# Distance to the site's neighbours and substitution energy calculated for nickel-doped crystals

In this example, 12 nickel-doped crystals are compared. Their distance to the site's neighbours and substitution energy were calculated with PET-OMat-S, using UPET.

| crystal | crystal structure | defect | mean distance to neighbours (Å) | substitution energy (eV) |
|---|---|---|---|---|
| AlCu | C2/m | Ni-doped, cell of 30 atoms | 2.57 | -0.96 |
| CuPt7 | Fm-3m | Ni-doped, cell of 32 atoms | 2.77 | -0.19 |
| CoSi2 | fluorite | Ni-doped, cell of 24 atoms | 2.35 | -0.02 |
| Pd2Pt3 | C2/m | Ni-doped, cell of 30 atoms | 2.75 | -0.01 |
| GaFe3 | Fm-3m | Ni-doped, cell of 32 atoms | 2.48 | 0.20 |
| Rh | fcc | Ni-doped, cell of 27 atoms | 2.69 | 0.22 |
| Zn11Ir2 | I-43m | Ni-doped, cell of 26 atoms | 2.63 | 0.27 |
| AlPd | P2_13 | Ni-doped, cell of 32 atoms | 2.76 | 0.71 |
| Ag | fcc | Ni-doped, cell of 27 atoms | 2.88 | 0.73 |
| LiAg2 | P-3m1 | Ni-doped, cell of 27 atoms | 2.83 | 0.74 |
| Nb3Pt | Pm-3n | Ni-doped, cell of 32 atoms | 2.88 | 1.49 |
| Ca5Si3 | I4/mcm | Ni-doped, cell of 32 atoms | 3.22 | 1.77 |

The highest substitution energy in the table is found for Ni-doped Ca5Si3 (1.77 eV), and the lowest substitution energy for Ni-doped AlCu (-0.96 eV). In general, the distance to the site's neighbours tends to be larger where the substitution energy is higher. This is a tendency, not a strict rule. An exception to this tendency is formed by Ni-doped Zn11Ir2 and Ni-doped CuPt7. The substitution energy of Ni-doped Zn11Ir2 is higher (0.27 eV against -0.19 eV), yet its distance to the site's neighbours (2.63 Å) is smaller than that of Ni-doped CuPt7 (2.77 Å).

Neutral defects are assumed, and the defect energies are calculated for atoms exchanged with the pure elements.